Below are effective hole mass, effective electron mass and minimum optical phonon frequency of 9 crystals that contain oxygen. None of the values is measured. They were computed in SIESTA with PBEsol+D3(BJ). Mean atomic mass is derived from the formula. It is not an output of the calculations.

```
crystal          mean atomic mass (u)  hole mass (mₑ)  electron mass (mₑ)  min. optical phonon at Γ (cm⁻¹)
Li3SbO4 (P-43m)                 25.82            4.83               0.787                          -161.16
BaCaC2O6 (R-3m)                 29.74            2.12               0.735                           -80.48
BaCdC2O6 (R-3m)                 36.98            1.93               0.642                           -92.87
Li4SO (P-43m)                   12.64            1.79               0.414                           -90.30
BaZnC2O6 (R-3m)                 32.27            1.74               0.671                           -83.15
ZnSnO3 (R32)                    46.42            1.63               0.178                           119.46
LiGaO2 (P4/mmm)                 27.17            1.17               0.163                           152.08
Ba2MgO3 (P-3m1)                 57.83            0.99               0.518                            68.29
Ca2MgO3 (P-3m1)                 25.41            0.88               0.641                           175.44
```

For minimum optical phonon frequency, Ca2MgO3 leads with 175.44 cm⁻¹. Li3SbO4 comes last with -161.16 cm⁻¹. The minimum optical phonon frequency and the effective hole mass tend to move in opposite directions. Crystals with a higher minimum optical phonon frequency mostly have a smaller effective hole mass. BaCaC2O6 goes against this trend. Its minimum optical phonon frequency is higher than that of Li4SO, -80.48 cm⁻¹ against -90.30 cm⁻¹. Yet its effective hole mass is larger, 2.12 mₑ against 1.79 mₑ. The 3 crystals that contain carbon have a mean minimum optical phonon frequency of -85.50 cm⁻¹. The others average 43.97 cm⁻¹. The table lists imaginary frequencies as negative values. Any imaginary frequency means this form of the structure is not stable.